Calculated maximum shift of a host atom and defect formation energy for point defects in crystals that contain phosphorus

For 21 point defects in crystals that contain phosphorus, maximum shift of a host atom and defect formation energy were calculated with PBEsol using VASP. The results are given below.

| crystal | crystal structure | defect | max. shift of a host atom (Å) | defect formation energy (eV) |
|---|---|---|---|---|
| SrZn2P2 | P-3m1 | Sr vacancy, cell of 29 atoms | 0.04 | 4.378 |
| SrLa2P2Cl2 | Cc | La vacancy (site 2 of 2), cell of 27 atoms | 0.91 | 4.013 |
| Na2PS3 | C2/m | P interstitial, cell of 37 atoms | 0.16 | 3.466 |
| CaNi2P2 | I4/mmm | Ca vacancy, cell of 24 atoms | 0.03 | 3.430 |
| TaNb3P4 | Cm | P interstitial, cell of 25 atoms | 0.31 | 3.418 |
| Al4As3P | P-43m | As interstitial, cell of 65 atoms | 0.83 | 3.220 |
| GaAlP2 | P-4m2 | Ga-on-P antisite, cell of 32 atoms | 0.12 | 3.176 |
| AlGaInP3 | Cm | P vacancy (next to 1 Al, 1 Ga and 2 In), +1.6% biaxial strain in the (100) plane, cell of 35 atoms | 0.42 | 3.005 |
| Al3Ga2Sb4P | R3m | Sb vacancy (next to 1 Al and 3 Ga), cell of 29 atoms | 0.80 | 2.707 |
| AlGa4InP6 | P3m1 | Al-on-P antisite (site 2 of 6), cell of 36 atoms | 0.24 | 2.567 |
| Al3In3AsP5 | P3m1 | As interstitial, cell of 37 atoms | 1.26 | 2.398 |
| In4SbAs2P | R3m | P vacancy, cell of 31 atoms | 0.83 | 2.013 |
| Al2GaAsP2 | P3m1 | Cu interstitial, cell of 25 atoms | 0.06 | 1.573 |
| In4Sb2AsP | R3m | P vacancy, cell of 31 atoms | 1.24 | 1.557 |
| TiP2S6 | Fdd2 | S vacancy (site 2 of 3), cell of 35 atoms | 0.37 | 1.343 |
| Al2Ga4P3N3 | P3m1 | P vacancy (site 2 of 3), cell of 35 atoms | 0.54 | 1.324 |
| MgCuPI | Pmm2 | Cu-on-P antisite, cell of 32 atoms | 1.39 | 1.147 |
| Ni2P | P-62m | Ni vacancy (4-fold site), cell of 26 atoms | 0.13 | 1.027 |
| In8As7P | I-42m | P-on-As antisite (site 2 of 3), cell of 32 atoms | 0.07 | 0.017 |
| AlGa2InP4 | P-4m2 | Ga-on-In antisite, cell of 32 atoms | 0.14 | −0.460 |
| NbP | WC type | O interstitial, cell of 37 atoms | 0.11 | −1.772 |

Maximum shift of a host atom and defect formation energy do not follow each other in any evident way here. The largest maximum shift of a host atom in the table belongs to the Cu-on-P antisite in MgCuPI (1.39 Å), the smallest to the Ca vacancy in CaNi2P2 (0.03 Å). Mean maximum shift of a host atom: 0.96 Å for the 3 crystals that contain antimony, 0.40 Å for the remaining crystals.

Conditions: neutral defects. Reference for exchanged atoms: the pure elements.